The table lists gap between filled and empty levels and maximum atomic spin moment for 10 point defects in crystals that contain oxygen. We compute all values with r2SCAN+D3(BJ) in GPAW. The structures come from an earlier relaxation with PBEsol, a different method from the one used here.

| crystal | crystal structure | defect | gap between filled and empty levels (eV) | max. spin moment of an atom (μB) |
|---|---|---|---|---|
| Al2O3 | R-3 | 25% Ge | 0.000 | 0.291 |
| Ga2O3 | C2/m | 25% Hg | 0.000 | 0.344 |
| Li2O | antifluorite | Zn-doped, cell of 24 atoms | 0.000 | 0.206 |
| SiO2 | P6_322 | O interstitial, cell of 37 atoms | 0.000 | 1.128 |
| MgZnCd2O4 | Pm | Cd vacancy (site 2 of 2), cell of 31 atoms | 0.000 | 0.222 |
| Al3InO6 | R3 | Cd-doped, cell of 40 atoms | 0.000 | 0.085 |
| Sn3PbO8 | Cmmm | Sn vacancy (site 1 of 2), cell of 23 atoms | 0.021 | 0.434 |
| CsCuO2 | Cmcm | 25% Zn | 0.631 | 0.162 |
| BaO2 | I4/mmm | 25% F | 0.921 | 0.511 |
| GeO2 | P3_221 | 16.7% N | 1.737 | 0.332 |

The maximum atomic spin moment spans from 0.085 μB for Cd-doped Al3InO6 to 1.128 μB for the O interstitial in SiO2. The gap between filled and empty levels and the maximum atomic spin moment vary here without any clear connection.